Calculated values of band gap and effective electron mass are reported here for 9 crystals of space group C2 that contain oxygen. All calculations used PBE as implemented in CP2K. The crystal structures were relaxed with PBEsol beforehand.

| crystal | band gap (eV) | electron mass (mₑ) |
|---|---|---|
| TiSi3O8 | 4.412 | 4.680 |
| LaYTa2O8 | 3.974 | 1.271 |
| LaYGe2O7 | 3.973 | 0.463 |
| LaLuTa2O8 | 3.966 | 1.386 |
| YInSi2O7 | 3.716 | 0.471 |
| ScInSi2O7 | 3.674 | 0.539 |
| Y4TaNb2SbO16 | 3.250 | 2.603 |
| Mg2ZnCdW4O16 | 3.138 | 2.128 |
| Li4TaNb2BiO12 | 1.635 | 0.646 |

The largest effective electron mass in the table belongs to TiSi3O8 (4.680 mₑ), the smallest to LaYGe2O7 (0.463 mₑ). Band gap and effective electron mass show no consistent connection in these data.